**Comparing films with (010) faces by band gap, electron affinity and mean nearest-neighbour distance**

The table below lists the band gap, electron affinity and mean nearest-neighbour distance of 7 films with (010) faces, all calculated with vdW-DF-cx in SIESTA 5.4.2.

```
crystal      crystal structure    film  band gap (eV)  electron affinity (eV)  mean nearest-neighbour distance (Å)
Ta2O5(010)                Cmmm   6.5 Å           1.79                   3.706                                 1.93
SiGeO4(010)               Cmmm  12.4 Å           1.85                   5.975                                 1.81
ZrO2(010)               P2_1/c   7.9 Å           2.30                   1.243                                 2.03
CdSb(010)                 Pbca  12.2 Å           0.40                   4.075                                 2.81
ZnWO4(010)                P2/c  17.5 Å           2.91                   4.271                                 1.88
CaZnF4(010)               Cmmm   3.5 Å           3.67                   2.765                                 2.12
TiSiO4(010)               Cmmm  15.7 Å           0.86                   6.648                                 1.83
```

The largest mean nearest-neighbour distance in the table belongs to CdSb(010) (2.81 Å), the smallest mean nearest-neighbour distance to SiGeO4(010) (1.81 Å). There is a rough trend that the electron affinity is smaller where the mean nearest-neighbour distance is larger. The trend breaks for CdSb(010) and ZrO2(010). CdSb(010) has a mean nearest-neighbour distance of 2.81 Å and ZrO2(010) one of 2.03 Å, yet the electron affinity is 4.075 eV for CdSb(010) and 1.243 eV for ZrO2(010), so larger for CdSb(010).